This table contains calculated values of minimum optical phonon frequency and Debye temperature for 9 crystals that contain mercury. The calculations used PBEsol and were carried out in VASP 6.6.1.

| crystal | structure | min. optical phonon at Γ (cm⁻¹) | elastic Debye temperature (K) |
|---|---|---|---|
| HgPt3O6 | Cmmm | 71.53 | 349.4 |
| MgZn2HgS4 | P3m1 | 26.06 | 260.7 |
| Hg2Ir | P4/mmm | 68.93 | 222.8 |
| Cu2HgSiTe3S | Cm | 31.11 | 219.0 |
| In2HgS4 | I-4 | 51.63 | 196.0 |
| Zn2HgTe2S | P3m1 | 21.53 | 190.4 |
| MgBeHg2Te4 | P3m1 | 18.05 | 162.5 |
| Hg2SeS | R3m | 21.95 | 153.7 |
| Hg2TeS | I-42d | 20.84 | 147.9 |

The largest value of minimum optical phonon frequency is found for HgPt3O6, the smallest for MgBeHg2Te4. The two values are 71.53 cm⁻¹ and 18.05 cm⁻¹. Crystals with a higher minimum optical phonon frequency mostly have a higher Debye temperature as well. The tendency does not hold for In2HgS4 compared with MgZn2HgS4. Although the minimum optical phonon frequency of In2HgS4 is higher (51.63 cm⁻¹ against 26.06 cm⁻¹), its Debye temperature, 196.0 K, is lower than the 260.7 K of MgZn2HgS4. The 4 crystals that contain tellurium have a mean minimum optical phonon frequency of 22.88 cm⁻¹. The others have a mean of 48.02 cm⁻¹.